This table holds the lattice parameter c and band gap of 6 crystals of space group R-3c that contain oxygen. The numbers come from PBE+D3 calculations run in CP2K 2026.2.

| crystal | c (Å) | band gap (eV) |
|---|---|---|
| AgNO3 | 16.94 | 1.7 |
| NaNO3 | 16.67 | 3.0 |
| MgCO3 | 15.23 | 4.9 |
| ZnCO3 | 15.12 | 3.6 |
| LaAlO3 | 13.13 | 3.9 |
| Al2O3 | 13.05 | 6.0 |

Compare the lattice parameter c and band gap columns. Mostly, where the lattice parameter c is larger, the band gap is smaller. Not all crystals follow it. MgCO3 has a larger lattice parameter c than ZnCO3, 15.23 Å versus 15.12 Å. Its band gap, however, is larger: 4.9 eV versus 3.6 eV. Al2O3 has the smallest lattice parameter c of all entries. AgNO3 has the largest lattice parameter c.